The density, maximum zone-centre phonon frequency without LO shift, minimum direct gap and minimum optical phonon frequency shown below for 9 crystals that contain titanium were calculated with LDA, with every run done in SIESTA 5.4.2.

| crystal | structure | density (g/cm³) | max. phonon at Γ, no LO shift (cm⁻¹) | minimum direct gap (eV) | min. optical phonon at Γ (cm⁻¹) |
|---|---|---|---|---|---|
| TiSnF6 | Fm-3m | 3.13 | 641.03 | 2.68 | -46.11 |
| ZrTiI2N2 | Pmm2 | 5.52 | 681.79 | 0.24 | 42.28 |
| SrTiO3 | cubic perovskite | 5.31 | 565.01 | 2.18 | 66.19 |
| TiSiC2 | P6_3mc | 3.63 | 811.70 | 1.15 | 73.37 |
| KTiCuN2 | P-4m2 | 3.93 | 559.84 | 1.37 | 100.51 |
| TiO2 | P4_2/mnm | 4.37 | 820.35 | 1.79 | 104.95 |
| TiIrSb | half-Heusler | 10.70 | 229.41 | 1.75 | 201.94 |
| TiPdGe | half-Heusler | 7.55 | 260.41 | 1.53 | 218.73 |
| TiNiGe | half-Heusler | 6.95 | 295.63 | 1.41 | 255.34 |

Of all the crystals in the table, TiNiGe has the highest minimum optical phonon frequency (255.34 cm⁻¹) and TiSnF6 has the lowest minimum optical phonon frequency (-46.11 cm⁻¹). Where the minimum optical phonon frequency is higher, the density is usually higher too.

The rule does not hold for every pair. Although KTiCuN2 has the higher minimum optical phonon frequency (100.51 cm⁻¹, compared with 42.28 cm⁻¹ for ZrTiI2N2), its density of 3.93 g/cm³ is lower than the 5.52 g/cm³ of ZrTiI2N2. The tendency fails for TiNiGe and TiIrSb as well. Although TiNiGe is the one with the higher minimum optical phonon frequency, at 255.34 cm⁻¹ versus 201.94 cm⁻¹, its density of 6.95 g/cm³ is lower than the 10.70 g/cm³ of TiIrSb. A negative value in this table stands for an imaginary phonon frequency. An imaginary frequency means that the structure is not stable in this form.